Zinc-doped crystals and their calculated substitution energy and distance to the site's neighbours

These 10 zinc-doped crystals are listed with their substitution energy and distance to the site's neighbours, which we calculated with r2SCAN+D3(BJ)-ATM in the unnamed code.

```
crystal     crystal structure                      defect  substitution energy (eV)  mean distance to neighbours (Å)
AuSn                NiAs type  Zn-doped, cell of 32 atoms                      0.30                             2.81
InCuTe2                 I-42d  Zn-doped, cell of 32 atoms                      0.29                             2.66
HfS2                CdI2 type  Zn-doped, cell of 27 atoms                      6.28                             2.54
Ga5InAs6                 P3m1  Zn-doped, cell of 48 atoms                      0.62                             2.43
GaAgSe2                 I-42d  Zn-doped, cell of 40 atoms                      0.70                             2.43
In5AgSe4S4              P-42m  Zn-doped, cell of 28 atoms                      0.48                             2.41
AlCu2BS4                  I-4  Zn-doped, cell of 32 atoms                      1.40                             2.29
Al4Bi2O9                 Pbam  Zn-doped, cell of 30 atoms                      6.42                             2.04
SiO2                 P4_2/mnm  Zn-doped, cell of 24 atoms                      8.32                             1.93
LiNb3O8                  Cmcm  Zn-doped, cell of 48 atoms                      2.49                             1.86
```

Crystals with a larger distance to the site's neighbours tend to have a lower substitution energy, though not in every case. Compare Zn-doped HfS2 and Zn-doped In5AgSe4S4. The distance to the site's neighbours of Zn-doped HfS2 is larger (2.54 Å against 2.41 Å), but its substitution energy is higher (6.28 eV against 0.48 eV). Zn-doped Al4Bi2O9 and Zn-doped LiNb3O8 break the trend too: Zn-doped Al4Bi2O9 has the larger distance to the site's neighbours, 2.04 Å against 1.86 Å, yet its substitution energy is higher, 6.42 eV against 2.49 eV. The defect energies are for neutral defects, with atoms exchanged with the pure elements.